# Results for crystals of three elements: volume per atom and density

Values of volume per atom and density were calculated for 13 crystals of three elements using PET-OMAD-S in UPET 0.3.1 and are tabulated here. Mean atomic masses are taken from the chemical formulas, not from the calculations.

<table>
<tr><th>crystal</th><th>structure</th><th>volume per atom (Å³)</th><th>density (g/cm³)</th><th>mean atomic mass (u)</th></tr>
<tr><td>Al4Co3Os</td><td>Im-3m</td><td>11.900</td><td>8.3</td><td>59.37</td></tr>
<tr><td>Cs3Sb2Cl9</td><td>P321</td><td>32.621</td><td>3.5</td><td>68.66</td></tr>
<tr><td>CdSnP2</td><td>P3m1</td><td>25.285</td><td>4.8</td><td>73.27</td></tr>
<tr><td>Sc2BC2</td><td>I4/mmm</td><td>11.517</td><td>3.6</td><td>24.95</td></tr>
<tr><td>TiAl6Mo</td><td>P4/mmm</td><td>15.102</td><td>4.2</td><td>38.21</td></tr>
<tr><td>Hf3Ti2Ga3</td><td>P6_3/mcm</td><td>17.704</td><td>9.9</td><td>105.05</td></tr>
<tr><td>Mg3CdAg4</td><td>Im-3m</td><td>17.759</td><td>7.2</td><td>77.10</td></tr>
<tr><td>YCo2Ge2</td><td>I4/mmm</td><td>15.220</td><td>7.7</td><td>70.41</td></tr>
<tr><td>TiNbO4</td><td>Imm2</td><td>17.913</td><td>3.2</td><td>34.13</td></tr>
<tr><td>ZnSnAs2</td><td>P-4m2</td><td>25.044</td><td>5.5</td><td>83.48</td></tr>
<tr><td>HfNb3O8</td><td>Pmmm</td><td>11.889</td><td>6.8</td><td>48.77</td></tr>
<tr><td>ZrTiO4</td><td>Cm</td><td>13.304</td><td>4.2</td><td>33.85</td></tr>
<tr><td>ScNbO4</td><td>P-4m2</td><td>10.424</td><td>5.4</td><td>33.64</td></tr>
</table>

In general, a larger volume per atom goes with a higher mean atomic mass in this table. One exception is Cs3Sb2Cl9 compared with Hf3Ti2Ga3. Its volume per atom of 32.621 Å³ exceeds the 17.704 Å³ of Hf3Ti2Ga3, while its mean atomic mass of 68.66 u is lower than the 105.05 u of Hf3Ti2Ga3.

The comparison of TiNbO4 with Al4Co3Os gives another exception. Although TiNbO4 has a larger volume per atom (17.913 Å³ versus 11.900 Å³), its mean atomic mass is lower: 34.13 u against 59.37 u for Al4Co3Os. Crystals that contain oxygen, 4 in total, average 13.383 Å³ in volume per atom, compared with 19.128 Å³ for the remaining ones. The largest and smallest values of volume per atom are found for Cs3Sb2Cl9 (32.621 Å³) and ScNbO4 (10.424 Å³) respectively.